Listed here are lattice parameter a and density for 15 crystals with the cubic perovskite structure. The values were obtained from calculations with PET-MAD-S 1.6 in UPET.

| crystal | a (Å) | density (g/cm³) |
|---|---|---|
| NaHgBr3 | 5.518 | 4.580 |
| CsGeBr3 | 5.541 | 4.345 |
| BaLiF3 | 3.982 | 5.292 |
| CsScCl3 | 5.131 | 3.493 |
| NaMoS3 | 4.742 | 3.349 |
| BaZrO3 | 4.202 | 6.188 |
| TiPbS3 | 4.759 | 5.411 |
| CsPbF3 | 4.830 | 5.850 |
| MgSnO3 | 3.980 | 5.032 |
| SrSnSe3 | 5.267 | 5.037 |
| KHgBr3 | 5.544 | 4.671 |
| SrHfO3 | 4.116 | 7.482 |
| RbHgBr3 | 5.566 | 5.064 |
| CsHgBr3 | 5.594 | 5.437 |
| KTaS3 | 4.840 | 4.630 |

Within this set, the lattice parameter a and the density vary without a clear connection. The highest density in the table is found for SrHfO3 (7.482 g/cm³), the lowest for NaMoS3 (3.349 g/cm³). Although the lattice parameter a is almost equal for NaMoS3 (4.742 Å) and TiPbS3 (4.759 Å), the density differs clearly, at 3.349 g/cm³ against 5.411 g/cm³.